Calculated formation energy, minimum direct gap and effective hole mass of crystals that contain lithium

Listed are 13 crystals that contain lithium with their formation energy, minimum direct gap and effective hole mass, all computed at the PBE level in VASP 6.6.1.

| crystal | formation energy (eV/atom) | minimum direct gap (eV) | hole mass (mₑ) |
|---|---|---|---|
| LiGaTe2 (I-42d) | -0.63 | 1.59 | 0.34 |
| Li3Ag2BrCl4 (R3m) | -1.28 | 1.88 | 1.59 |
| CaLi3MnAs3 (R-3) | -0.59 | 0.44 | 0.79 |
| RbLiS2 (P3m1) | -0.77 | 1.21 | 1.05 |
| SrLiLaTi3O9 (P3m1) | -3.08 | 2.34 | 1.41 |
| LiBiSe2 (P4mm) | -0.66 | 0.34 | 0.20 |
| LiGaS2 (I-42d) | -1.03 | 2.83 | 0.59 |
| LiInTe2 (I-42d) | -0.64 | 1.39 | 0.36 |
| LiIn2CuS4 (I-4) | -0.71 | 0.76 | 0.48 |
| Li4Br3Cl (Pm-3m) | -1.66 | 5.21 | 1.17 |
| Li4SiGeS6 (Cm) | -0.99 | 2.48 | 1.83 |
| Li8S3O (Pm-3m) | -1.40 | 3.03 | 0.79 |
| LiBiTe2 (R3m) | -0.39 | 1.25 | 0.38 |

The minimum direct gap is largest for Li4Br3Cl and smallest for LiBiSe2, at 5.21 eV and 0.34 eV. As a rule, the minimum direct gap is smaller where the formation energy is higher. The tendency fails for LiBiTe2 compared with LiBiSe2: formation energy -0.39 eV/atom against -0.66 eV/atom, yet minimum direct gap 1.25 eV against 0.34 eV, so its minimum direct gap is larger despite its higher formation energy.